# Memo on band gap and effective hole mass of crystals of four elements

For 18 crystals of four elements I calculated the band gap and effective hole mass with PBE+D3 in GPAW 26.7.0. The results are in the table that follows. Before these calculations, all structures had been relaxed with PBE.

| crystal | band gap (eV) | hole mass (mₑ) |
|---|---|---|
| MgCd2TeSe2 (P3m1) | 0.7 | 0.27 |
| Ga4In4As3P5 (Cm) | 0.3 | 0.07 |
| Zn2Be2SeS3 (P3m1) | 2.0 | 0.41 |
| Sn4TeSeS6 (Cm) | 0.3 | 0.75 |
| Ca2Zn2SeS3 (P3m1) | 1.6 | 0.48 |
| Mg2Zn3CdO6 (P3m1) | 1.2 | 1.17 |
| KNaTe2H2 (Pm) | 2.2 | 0.65 |
| AlGaIn6P8 (P1) | 0.8 | 0.19 |
| Al7Sb2As2P3 (P1) | 1.3 | 0.32 |
| RbKIBr (P4/mmm) | 3.9 | 1.47 |
| Zn2Cd4Te3Se3 (Cm) | 0.5 | 0.16 |
| Al3Ga2InSb6 (C2) | 0.4 | 0.07 |
| Al3Ga2As2P3 (Cm) | 1.5 | 0.24 |
| AlGaTlP3 (Imm2) | 0.7 | 0.16 |
| GaCuSeS (Cc) | 0.4 | 0.21 |
| ZnCd2TeSe2 (P3m1) | 0.5 | 0.16 |
| Cs2CdAu4S4 (Ibam) | 2.1 | 2.46 |
| AlGa3In2P6 (C2) | 1.4 | 0.21 |

Crystals that contain gallium (7 of them) average 0.16 mₑ in effective hole mass, while the remaining ones average 0.75 mₑ. I see a tendency for the effective hole mass to follow the band gap: where the band gap is larger, the effective hole mass is mostly larger too. Not every crystal fits. Compared with Sn4TeSeS6, AlGaIn6P8 has a larger band gap (0.8 eV versus 0.3 eV) but a smaller effective hole mass (0.19 mₑ versus 0.75 mₑ).